### Electron affinity, ionisation energy and minimum direct gap of films that contain oxygen

This table holds calculated values of the electron affinity, ionisation energy and minimum direct gap for 17 films that contain oxygen. All calculations used PBE+D3(BJ) and were run in SIESTA. The relaxation of the structures was carried out with PBEsol, before the calculations reported here.

| crystal | crystal structure | film | electron affinity (eV) | ionisation energy (eV) | minimum direct gap (eV) |
|---|---|---|---|---|---|
| GeSnO4(100) | Cmmm | 6.5 Å | 6.87 | 8.0 | 1.12 |
| ZnSb2O6(001) | P4_2/mnm | 14.0 Å | 6.22 | 6.9 | 0.67 |
| SnO2(0001) | P3_121 | 6.3 Å | 6.19 | 7.7 | 1.56 |
| GeO2(001) | P4_12_12 | 7.2 Å | 5.56 | 7.9 | 2.31 |
| ZnSnO3(001) | C2/m | 5.9 Å | 5.34 | 7.4 | 2.10 |
| CdO(10-10) | wurtzite | 6.3 Å | 5.15 | 5.9 | 0.74 |
| GaInO3(10-10) | P6_3/mmc | 8.6 Å | 4.83 | 6.0 | 1.32 |
| Si3GeO8(010) | Immm | 9.0 Å | 4.77 | 7.7 | 2.95 |
| AlInCu2O4(10-10) | P-3m1 | 13.3 Å | 4.39 | 4.9 | 0.85 |
| MgZn2CdO4(010) | Cm | 8.3 Å | 4.22 | 5.7 | 1.45 |
| SiO2(001) | P4_12_12 | 5.3 Å | 4.19 | 7.7 | 3.57 |
| SiGeN2O(100) | P2_1 | 19.2 Å | 3.72 | 6.7 | 3.13 |
| MgZnO2(11-20) | R3m | 9.7 Å | 3.19 | 5.2 | 2.14 |
| Bi2SeO2(101) | I4/mmm | 7.4 Å | 2.91 | 4.7 | 1.84 |
| LiAlO2(11-20) | R-3m | 5.6 Å | 2.39 | 5.9 | 3.55 |
| La2S2O(010) | Pnma | 8.1 Å | 1.94 | 4.1 | 2.23 |
| Ba2CaB2O6(100) | C2/m | 4.2 Å | 0.67 | 3.2 | 2.53 |

As a rule, the ionisation energy tends to be higher where the electron affinity is larger. An example that does not fit is CdO(10-10), whose electron affinity (5.15 eV) is larger than that of SiO2(001) (4.19 eV), although its ionisation energy (5.9 eV) is lower than that of SiO2(001) (7.7 eV). Of all entries, GeSnO4(100) has the highest ionisation energy (8.0 eV), while Ba2CaB2O6(100) has the lowest (3.2 eV).